Listed here are 10 crystals that contain indium with their formation energy and elastic constant C13. All values were calculated with LDA in VASP 6.6.1.

| crystal | structure | formation energy (eV/atom) | C13 (GPa) |
|---|---|---|---|
| ScInO3 | R3c | −2.91 | 132 |
| YSc2InN4 | P4/mmm | −1.61 | 123 |
| GaInO3 | R3c | −2.07 | 118 |
| LuInN2 | P3m1 | −1.08 | 116 |
| YInN2 | P3m1 | −0.99 | 108 |
| InAgO | P4/mmm | −0.37 | 83 |
| In4Sb2AsP | I-4 | −0.13 | 44 |
| InP | wurtzite | −0.21 | 39 |
| Ga2InAs2P | P3m1 | −0.26 | 38 |
| ScInSe3 | P6_3/mmc | −0.95 | 32 |

On the whole, the formation energy runs against the elastic constant C13, with a higher elastic constant C13 usually accompanied by a lower formation energy. For In4Sb2AsP and ScInSe3, the tendency is reversed. Although In4Sb2AsP has the higher elastic constant C13 (44 GPa against 32 GPa), its formation energy of −0.13 eV/atom is higher than that of ScInSe3, −0.95 eV/atom.

Averaged over the 3 crystals that contain phosphorus, the elastic constant C13 is 40 GPa, compared with 102 GPa for the rest. Among these crystals, the highest elastic constant C13 belongs to ScInO3, at 132 GPa, and the lowest to ScInSe3, at 32 GPa.